The following entries cover 10 point defects in crystals that contain carbon. Their maximum shift of a host atom and density of states near the Fermi level are calculated values, obtained with PBE in GPAW 26.7.0.

```
crystal    crystal structure                                      defect  max. shift of a host atom (Å)  DOS within 0.4 eV of the Fermi level (states/eV per atom)
Nb2InC              P6_3/mmc           In interstitial, cell of 33 atoms                            0.9                                                      0.453
MoSiC2                  P3m1            C interstitial, cell of 33 atoms                            0.7                                                      0.353
Ta3NbC4               P4/mmm                Nb vacancy, cell of 31 atoms                            0.1                                                      0.309
NbSiC2                P6_3mc                Nb vacancy, cell of 31 atoms                            0.1                                                      0.295
MoSi3C4                 P3m1            C interstitial, cell of 33 atoms                            0.4                                                      0.244
Si2GeC                  P3m1          Ge-on-C antisite, cell of 36 atoms                            0.3                                                      0.208
Ge3C                    P3m1  Ge vacancy (site 2 of 6), cell of 31 atoms                            0.5                                                      0.190
Si4GeSnC4               P3m1   C vacancy (site 3 of 4), cell of 29 atoms                            0.9                                                      0.171
Si7C                   P-43m          Si-on-C antisite, cell of 32 atoms                            0.4                                                      0.053
Si2C                    Imm2  Si vacancy (next to 2 C), cell of 29 atoms                            0.5                                                      0.038
```

In this table the highest density of states near the Fermi level belongs to the In interstitial in Nb2InC (0.453 states/eV per atom) and the lowest to the Si vacancy in Si2C (0.038 states/eV per atom). The values give no sign of a systematic link between the density of states near the Fermi level and the maximum shift of a host atom. Crystals that contain niobium, 3 in number, show a mean density of states near the Fermi level of 0.352 states/eV per atom, compared with 0.180 states/eV per atom for the rest.